The table below lists the density, shear modulus and mean nearest-neighbour distance of 7 crystals of space group C2/c. All values were calculated with r2SCAN using the unnamed code.

| crystal | density (g/cm³) | shear modulus (GPa) | mean nearest-neighbour distance (Å) |
|---|---|---|---|
| Ga2GeO5 | 5.5 | 71 | 1.8167 |
| YScAlN3 | 4.8 | 107 | 2.1330 |
| BaCuAgO2 | 6.5 | 22 | 2.0276 |
| Sc2GeO5 | 4.0 | 67 | 1.8661 |
| LaNbO4 | 5.9 | 39 | 1.9727 |
| YNbO4 | 5.5 | 63 | 1.9518 |
| Ca2In2O5 | 5.3 | 51 | 2.1478 |

As a rule, though not without exceptions, the crystals with the higher shear moduli are those with the lower densities. The tendency does not hold for Ga2GeO5 and Ca2In2O5. Here Ga2GeO5 has the higher shear modulus (71 GPa, against 51 GPa for Ca2In2O5), but its density, 5.5 g/cm³, is higher than the 5.3 g/cm³ found for Ca2In2O5. The highest shear modulus in the table is found for YScAlN3 (107 GPa), and the lowest shear modulus for BaCuAgO2 (22 GPa).